Point defects in crystals that contain molybdenum: distance to the site's neighbours and change in volume per atom

Calculations with PET-OMat-S+D3(BJ), run in UPET 0.3.1, provide the distance to the site's neighbours and change in volume per atom of the 12 point defects in crystals that contain molybdenum in the table below.

```
crystal     crystal structure                                           defect  mean distance to neighbours (Å)  change in volume (%)
Mo4TeSe3S4               P3m1                       Bi-doped, cell of 36 atoms                             2.89                  2.41
WMoSeS3                  P3m1                                          3.7% Bi                             2.82                  1.74
Mo2SeS3                P2_1/m                       Te-doped, cell of 24 atoms                             2.70                  1.92
MoSeS                      Cm                                           25% Br                             2.63                  2.42
Mo2Se3S                  P3m1                       Sc-doped, cell of 24 atoms                             2.60                  1.20
WMoSe4                  P-6m2                       Ta-doped, cell of 24 atoms                             2.56                  0.48
MoS2                      R3m                                         5.56% As                             2.56                 -0.28
W3MoSe6S2                P3m1                       As-doped, cell of 36 atoms                             2.55                  0.18
Mo4SeS7                    Cm                                         7.14% Cl                             2.46                  0.09
W3MoSe3S5                  Cm                                            10% P                             2.45                 -0.44
MoSe2                P6_3/mmc  6.25% P, −3% biaxial strain in the (0001) plane                             2.43                 -0.55
Mo4Te3SeS4                 Cm                        V-doped, cell of 24 atoms                             2.41                 -1.16
```

In most cases, a crystal with a larger distance to the site's neighbours also shows a larger change in volume per atom. The tendency does not hold for WMoSeS3 with 3.7% Bi and MoSeS with 25% Br. Although WMoSeS3 with 3.7% Bi has a larger distance to the site's neighbours (2.82 Å against 2.63 Å), its change in volume per atom is smaller than that of MoSeS with 25% Br (1.74 % against 2.42 %). The smallest distance to the site's neighbours belongs to V-doped Mo4Te3SeS4 (2.41 Å), the largest distance to the site's neighbours to Bi-doped Mo4TeSe3S4 (2.89 Å).